**Films that contain zinc: ionisation energy, band gap and electron affinity**

The table below lists the ionisation energy, band gap and electron affinity of 16 films that contain zinc. All values were calculated with LDA in CP2K. For the relaxation of the crystal structures, PBEsol was used, a different method from the one behind these values.

| crystal | crystal structure | film | ionisation energy (eV) | band gap (eV) | electron affinity (eV) |
|---|---|---|---|---|---|
| Zn5Te3S2(11-20) | R3m | 4.1 Å | 5.74 | 2.68 | 3.1 |
| Mg4ZnO5(010) | Immm | 4.2 Å | 5.28 | 2.56 | 2.7 |
| ZnS(110) | zinc blende | 7.6 Å | 6.08 | 2.40 | 3.7 |
| Mg2ZnO3(010) | Immm | 8.5 Å | 5.31 | 2.39 | 2.9 |
| MgZnSe2(11-20) | R3m | 6.1 Å | 5.90 | 2.17 | 3.7 |
| MgZnO2(11-20) | P3m1 | 4.9 Å | 5.96 | 2.12 | 3.8 |
| Zn2TeS(11-20) | P3m1 | 6.1 Å | 5.72 | 2.08 | 3.6 |
| Zn2HgTe3(11-20) | P3m1 | 4.4 Å | 5.40 | 1.99 | 3.4 |
| ZnGeO3(11-20) | R-3 | 7.5 Å | 7.53 | 1.88 | 5.6 |
| Zn2Hg3Te4Se(11-20) | R3m | 4.4 Å | 5.39 | 1.83 | 3.6 |
| ZnCd3Se4(11-20) | P3m1 | 6.3 Å | 5.96 | 1.81 | 4.1 |
| Zn4CdSe5(11-20) | R3m | 6.1 Å | 5.74 | 1.77 | 4.0 |
| MgZn3O4(11-20) | R3m | 6.5 Å | 6.13 | 1.66 | 4.5 |
| Zn5TeSeS3(100) | Imm2 | 7.9 Å | 5.25 | 1.48 | 3.8 |
| Zn2SeS(10-10) | P6_3mc | 13.4 Å | 5.58 | 1.46 | 4.1 |
| Zn3CdO4(11-20) | P3m1 | 8.2 Å | 6.24 | 0.93 | 5.3 |

Zn5Te3S2(11-20) has the largest band gap in the table (2.68 eV), while the smallest band gap belongs to Zn3CdO4(11-20) (0.93 eV). As a rough trend, the electron affinity is smaller for crystals whose band gap is larger.

An exception is ZnGeO3(11-20): its band gap is larger than that of Zn5TeSeS3(100) (1.88 eV against 1.48 eV), yet its electron affinity is larger (5.6 eV against 3.8 eV). The mean band gap is 1.50 eV for the 3 crystals that contain cadmium and 2.05 eV for the others.